For 8 crystals of three elements, the refractive index and band gap were calculated with LDA in VASP 6.6.1 and are given in the table. The structures were not relaxed with the method used here but with r2SCAN.

| crystal | structure | long-wavelength refractive index | band gap (eV) |
|---|---|---|---|
| CaSiP2 | I-42d | 3.177 | 1.19 |
| BaMgC4 | Cmmm | 1.893 | 1.68 |
| SrMgC4 | Cmmm | 1.917 | 1.78 |
| ZnGeO3 | R3c | 2.167 | 1.79 |
| LaAgO2 | P6_3/mmc | 2.198 | 2.85 |
| CaSnO3 | R-3 | 1.948 | 3.08 |
| ZrSiO4 | I4_1/amd | 2.043 | 4.59 |
| ThSiO4 | I4_1/amd | 1.936 | 4.91 |

Within this table, the band gap cannot be read from the refractive index. The values of band gap span from 4.91 eV for ThSiO4 down to 1.19 eV for CaSiP2. Averaged over the 5 crystals that contain oxygen, the band gap is 3.44 eV. The remaining crystals average 1.55 eV. Although SrMgC4 and ThSiO4 are close in refractive index (1.917 against 1.936), their band gaps are 1.78 eV and 4.91 eV.